Numerical experiment: distance to the site's neighbours and change in volume per atom of point defects in crystals that contain caesium

In this experiment 12 point defects in crystals that contain caesium were calculated with PET-MAD-S 1.6 in UPET, and their distance to the site's neighbours and change in volume per atom are set out below.

```
crystal      crystal structure                      defect  mean distance to neighbours (Å)  change in volume (%)
CsBi2              cubic Laves                      25% Sb                           3.3935                 −2.99
Cs2Te3                  Cmc2_1                    8.33% Ba                           3.7153                 −2.57
CsRbPtI6                 F-43m  Ba-doped, cell of 36 atoms                           3.8947                 −1.14
CsLaSi4                 C222_1                     12.5% K                           3.7123                 −0.87
Cs2LiIrC6N6              Fm-3m   K-doped, cell of 32 atoms                           3.8302                 −0.68
Cs2SeBr6                 Fm-3m  Ca-doped, cell of 36 atoms                           3.6823                 −0.50
Cs2SnI6                  Fm-3m  In-doped, cell of 36 atoms                           2.9367                 −0.38
Cs2SiSe4                  C2/m  Ga-doped, cell of 28 atoms                           2.4146                  0.02
CsAu                 CsCl type  Cu-doped, cell of 32 atoms                           3.7147                  0.02
Cs2WCl6                  Fm-3m   O-doped, cell of 36 atoms                           1.7031                  0.06
CsGaRe2O6               P4/mmm  Sb-doped, cell of 30 atoms                           2.1999                  4.38
CsBC7                     Amm2                     14.3% P                           1.6920                 13.37
```

On the whole, the distance to the site's neighbours is smaller where the change in volume per atom is larger. K-doped Cs2LiIrC6N6 and CsBi2 with 25% Sb do not fit the pattern. With −0.68 %, K-doped Cs2LiIrC6N6 has a larger change in volume per atom than CsBi2 with 25% Sb with −2.99 %, yet the distance to the site's neighbours of K-doped Cs2LiIrC6N6 (3.8302 Å) is larger than that of CsBi2 with 25% Sb (3.3935 Å). No crystal in the table exceeds CsBC7 with 14.3% P in change in volume per atom (13.37 %), and none falls below CsBi2 with 25% Sb (−2.99 %).